**Change in volume per atom and substitution energy for a set of niobium-doped crystals**

This table gives calculated values of change in volume per atom and substitution energy for 11 niobium-doped crystals. The calculations were done with MACE-MPA-0 in MACE 0.3.16.

| crystal | crystal structure | defect | change in volume (%) | substitution energy (eV) |
|---|---|---|---|---|
| GaMo2C | P6_3/mmc | Nb-doped, cell of 32 atoms | 0.48 | −0.8 |
| WMoSi4 | P4/mmm | Nb-doped, cell of 24 atoms | 0.67 | −0.4 |
| OsSb2 | Pnnm | Nb-doped, cell of 24 atoms | 1.61 | −0.2 |
| V3Pd | Pm-3n | Nb-doped, cell of 32 atoms | 1.33 | 0.1 |
| TaFe2 | cubic Laves | Nb-doped, cell of 24 atoms | 0.20 | 0.2 |
| Ta2Ni3 | P4/nmm | Nb-doped, cell of 40 atoms | 0.06 | 0.2 |
| TaVC2 | R-3m | Nb-doped, cell of 28 atoms | 0.19 | 0.3 |
| ZnGeAs2 | I-42d | Nb-doped, cell of 40 atoms | 0.69 | 0.4 |
| HfMoC2 | P-3m1 | Nb-doped, cell of 36 atoms | −0.62 | 0.5 |
| ZrTiCoSi2 | I-4m2 | Nb-doped, cell of 25 atoms | −1.12 | 1.4 |
| PbTe | rock salt | Nb-doped, cell of 32 atoms | −1.49 | 1.5 |

The change in volume per atom and the substitution energy tend to move in opposite directions in this table, although not without exception. Compared with Nb-doped GaMo2C, Nb-doped V3Pd has the larger change in volume per atom (1.33 % against 0.48 %), yet its substitution energy of 0.1 eV is higher than the −0.8 eV of Nb-doped GaMo2C. We see this again for Nb-doped ZnGeAs2 and Nb-doped TaFe2. Here Nb-doped ZnGeAs2 has the larger change in volume per atom, 0.69 % compared with 0.20 % for Nb-doped TaFe2. Even so, its substitution energy is higher, at 0.4 eV as opposed to 0.2 eV. Among the crystals in the table, 3 contain molybdenum. Their mean substitution energy is −0.2 eV, whereas the mean for the others is 0.5 eV. The highest substitution energy in this table is that of Nb-doped PbTe, 1.5 eV, while the lowest is that of Nb-doped GaMo2C, −0.8 eV.